Crystals that contain hafnium: calculated shear modulus and degree of spin polarisation near the Fermi level

For 7 crystals that contain hafnium, shear modulus and degree of spin polarisation near the Fermi level were computed using r2SCAN in VASP, and the results are collected below.

```
crystal  structure  shear modulus (GPa)  degree of spin polarisation (%)
HfCo     CsCl type                85.28                               63
HfCr3N4      Pm-3m               185.35                               18
HfCrC2      P4/mmm               119.24                               83
HfTiCl6      Fm-3m                24.41                              100
Hf3CrN4      Pm-3m               178.66                               17
HfTiBr6      Fm-3m                20.19                              100
HfCrN2      P4/mmm               170.77                               38
```

Of all entries, HfCr3N4 has the highest shear modulus (185.35 GPa) and HfTiBr6 the lowest (20.19 GPa). Sorting by shear modulus puts the crystals roughly, but not strictly, in order of falling degree of spin polarisation near the Fermi level.

Compare HfCr3N4 with Hf3CrN4. The shear modulus of HfCr3N4 is 185.35 GPa, that of Hf3CrN4 178.66 GPa, and yet the degree of spin polarisation near the Fermi level of HfCr3N4 (18 %) is higher than that of Hf3CrN4 (17 %). Averaged over the 4 crystals that contain chromium, the shear modulus is 163.50 GPa, against 43.29 GPa for the rest.